I calculated the electron affinity and minimum direct gap of 15 films that contain antimony with SCAN, using VASP 6.6.1, and collected the results in the table below. Before these calculations, the crystal structures were relaxed with PBEsol.

| crystal | crystal structure | film | electron affinity (eV) | minimum direct gap (eV) |
|---|---|---|---|---|
| Al2SbAs(11-20) | R3m | 6.3 Å | 5.10 | 0.202 |
| Al6SbAs5(10-10) | P31m | 6.1 Å | 4.52 | 1.257 |
| Al3SbAs2(11-20) | P3m1 | 10.3 Å | 4.51 | 0.972 |
| NaLiSb2Se4(010) | Cm | 5.7 Å | 4.41 | 0.613 |
| GaSb(110) | zinc blende | 10.8 Å | 4.09 | 0.802 |
| Al2Ga3Sb4As(010) | Cm | 8.6 Å | 4.08 | 1.009 |
| In5Sb2As3(110) | – | 11 Å, Sb at the surface | 4.03 | 0.549 |
| Al2In3SbP4(010) | Cm | 8.2 Å | 3.99 | 1.498 |
| AlIn2Sb3(11-20) | P3m1 | 9.1 Å | 3.94 | 1.151 |
| Al3Sb2P(100) | Cmc2_1 | 12.5 Å | 3.93 | 1.519 |
| NaSbTeSe(11-20) | R3m | 10.6 Å | 3.77 | 0.979 |
| Al2SbP(11-20) | R3m | 4.1 Å | 3.70 | 2.146 |
| Bi3SbTe3Se3(010) | Cm | 4.2 Å | 3.58 | 1.537 |
| AlSb(10-10) | wurtzite | 3.8 Å | 3.35 | 2.276 |
| Ca2SbBr(11-20) | P-6m2 | 7.9 Å | 2.54 | 1.651 |

Of all the crystals here, Al2SbAs(11-20) has the largest electron affinity (5.10 eV) and Ca2SbBr(11-20) the smallest electron affinity (2.54 eV). I see a tendency for crystals with a larger electron affinity to have a smaller minimum direct gap, with some exceptions. Compare Al6SbAs5(10-10) with In5Sb2As3(110). With 4.52 eV against 4.03 eV, Al6SbAs5(10-10) has a larger electron affinity, yet its minimum direct gap of 1.257 eV is larger than the 0.549 eV of In5Sb2As3(110). The tendency likewise fails for Al2In3SbP4(010) against NaSbTeSe(11-20). The electron affinity is larger for Al2In3SbP4(010) (3.99 eV) than for NaSbTeSe(11-20) (3.77 eV), while the minimum direct gap is larger for Al2In3SbP4(010) (1.498 eV) than for NaSbTeSe(11-20) (0.979 eV). I split the table into the 5 crystals that contain arsenic and the others. The mean electron affinity is 4.45 eV for the first group and 3.73 eV for the second.